Work function and surface energy of films with (110) faces

For 21 films with (110) faces we compute the work function and surface energy with PBE, using Quantum ESPRESSO, and collect the results in the table below.

```
crystal         crystal structure    film  work function (eV)  surface energy (J/m²)
Pt3Ir(110)                 P4/mmm   5.9 Å                 5.6                  2.027
CdO(110)                rock salt  10.1 Å                 4.9                  1.139
AlPt(110)                  P4/mmm  13.7 Å                 4.8                  0.830
AlCo(110)               CsCl type   6.0 Å                 4.8                  2.188
Co2Pd(110)                 I4/mmm   5.6 Å                 4.8                  1.916
Al3NiCuIr(110)               P4mm   4.2 Å                 4.8                  1.511
AlNi(110)               CsCl type  14.3 Å                 4.8                  1.586
MnZn(110)               CsCl type   8.5 Å                 4.6                  1.494
MnFeNi2(110)                 P4mm   3.5 Å                 4.5                  1.965
Pd2SiGe(110)               P4/mmm   8.6 Å                 4.5                  0.598
Al2Ru(110)                 I4/mmm   4.5 Å                 4.5                  1.747
GaInPt(110)          half-Heusler   6.6 Å                 4.4                  0.819
ZnCu4(110)                   I4/m  12.3 Å                 4.3                  1.583
TaB(110)                rock salt  11.4 Å                 4.3                  4.109
ScRu(110)               CsCl type  13.6 Å                 4.1                  1.821
MgIn(110)                  P4/mmm   6.9 Å                 3.8                  0.566
HfC(110)                rock salt   4.9 Å                 3.7                  3.683
Ta2VC3(110)                I4/mmm   4.4 Å                 3.5                  1.661
HfTiCN(110)                P4/mmm   9.0 Å                 3.2                  1.304
ZrN(110)                rock salt   6.5 Å                 3.0                  2.628
SrCa(110)                  P4/mmm  11.5 Å                 2.5                  0.387
```

The surface energy spans a range from 0.387 J/m² for SrCa(110) to 4.109 J/m² for TaB(110). Knowing the work function of a crystal in this table tells little about its surface energy.